The following table gives calculated values of the density of states near the Fermi level, change in volume per atom and distance to the site's neighbours for 10 point defects in crystals that contain titanium. All calculations were carried out with r2SCAN in VASP 6.6.1.

| crystal | crystal structure | defect | DOS within 0.4 eV of the Fermi level (states/eV per atom) | change in volume (%) | mean distance to neighbours (Å) |
|---|---|---|---|---|---|
| Ti | P6/mmm | 11.1% Sc | 1.031 | 3.44 | 2.9224 |
| TiW7 | Cmmm | 14.3% Ta | 0.642 | 1.43 | 2.7861 |
| Ti2GaN | P6_3/mmc | 25% C | 0.406 | 1.42 | 2.0945 |
| LaTi3Si4 | Pm | 6.25% Sb | 0.569 | 0.80 | 2.8426 |
| HfTi3N2 | Pmn2_1 | 12.5% C | 0.471 | 0.77 | 2.1552 |
| Hf2TiCN2 | P3m1 | F-doped, cell of 24 atoms | 0.327 | 0.64 | 2.3787 |
| TiVSi4 | P2_1/m | 6.25% Zn | 0.347 | 0.16 | 2.7254 |
| TiGe2 | Fddd | 8.33% Ta | 0.342 | 0.07 | 2.7979 |
| ZrTiCN | P4/mmm | Mo-doped, cell of 32 atoms | 0.323 | −0.04 | 2.3119 |
| Ti5Al2C3 | R-3m | 16.7% N | 0.346 | −0.93 | 2.1173 |

In most cases, a crystal with a larger change in volume per atom than another also had a higher density of states near the Fermi level. One exception was F-doped Hf2TiCN2: its change in volume per atom was larger than that of Ti5Al2C3 with 16.7% N (0.64 % against −0.93 %), yet its density of states near the Fermi level, 0.327 states/eV per atom, was lower than the 0.346 states/eV per atom of Ti5Al2C3 with 16.7% N. Among the crystals of the table, Ti with 11.1% Sc had the highest density of states near the Fermi level, at 1.031 states/eV per atom, and Mo-doped ZrTiCN the lowest, at 0.323 states/eV per atom.